The band gaps of 6 crystals that contain phosphorus appear in the table that follows. They come from calculations with BLYP, carried out in VASP 6.6.1. Before these calculations were made, each structure was relaxed using r2SCAN. The mean atomic mass is not a result of the calculations. It follows directly from the chemical formula.

```
crystal	structure	mean atomic mass (u)	band gap (eV)
PtSi3P2	P1	57	0.6
Ga2AsP	Cm	61	1.0
Al2In2As3P	Amm2	67	0.8
Cd2PCl	R3m	73	0.0
In2AsP	P3m1	84	0.0
PtSn3P2	P1	102	0.0
```

Averaged over the 3 crystals that contain arsenic, the band gap comes to 0.6 eV, compared with 0.2 eV for the rest. Crystals with a higher mean atomic mass tend, on the whole, to have a smaller band gap. This does not hold for every pair. Although the mean atomic mass of Ga2AsP (61 u) is higher than that of PtSi3P2 (57 u), the band gap of Ga2AsP is larger: 1.0 eV against 0.6 eV. Band gaps calculated with BLYP are usually smaller than measured ones.